For 10 sheets that contain molybdenum the mean nearest-neighbour distance and effective hole mass were computed with r2SCAN+rVV10, using VASP 6.6.1, and the results are listed below.

| crystal | form | mean nearest-neighbour distance (Å) | hole mass (mₑ) |
|---|---|---|---|
| WMoSe2S2 | single layer | 2.45 | 0.497 |
| WMoSe4 | single layer | 2.53 | 0.506 |
| MoSe2 | single layer | 2.53 | 0.600 |
| MoTeSe | single layer | 2.60 | 0.758 |
| Hg2MoO4 | single layer | 1.90 | 0.806 |
| Mo2SeS3 | 3 layers | 2.42 | 0.880 |
| MoO3 | 2 layers | 1.76 | 1.151 |
| WMoO6 | 2 layers | 1.78 | 1.152 |
| MoTe2 | 4 layers | 2.72 | 1.506 |
| Mo2TeS3 | single layer | 2.45 | 3.484 |

MoTe2 has the largest mean nearest-neighbour distance, at 2.72 Å, while MoO3 has the smallest, at 1.76 Å. For these crystals, knowing the effective hole mass does not help much in guessing the mean nearest-neighbour distance.